Using GPAW, the mean nearest-neighbour distance and band gap of the 10 crystals that contain cadmium collected in this table were computed with SCAN. The column of mean atomic masses is derived from the formulas rather than computed.

```
crystal	structure	mean nearest-neighbour distance (Å)	mean atomic mass (u)	band gap (eV)
HgCdTe2	P3m1	2.812	142	0.0
Sr2CdHg	Heusler	3.442	122	0.0
CdTe	wurtzite	2.820	120	1.0
Cd2AgRh	Heusler	2.813	109	0.0
ZnCdTe2	P3m1	2.682	108	1.1
Cd4TeSe3	Cm	2.670	102	0.8
CdS	rock salt	2.721	72	0.7
Mg2CdAs2	P-3m1	2.687	62	0.6
CdZnS2	P3m1	2.379	60	1.8
MgCdS2	P-4m2	2.470	50	2.6
```

Moving to entries with a higher mean atomic mass, one usually finds that the mean nearest-neighbour distance is larger as well. Compared with CdTe, HgCdTe2 has a higher mean atomic mass (142 u vs. 120 u) and still a smaller mean nearest-neighbour distance (2.812 Å vs. 2.820 Å), contrary to the trend. At the upper end of the range of mean nearest-neighbour distance lies Sr2CdHg with 3.442 Å, and at the lower end CdZnS2 with 2.379 Å.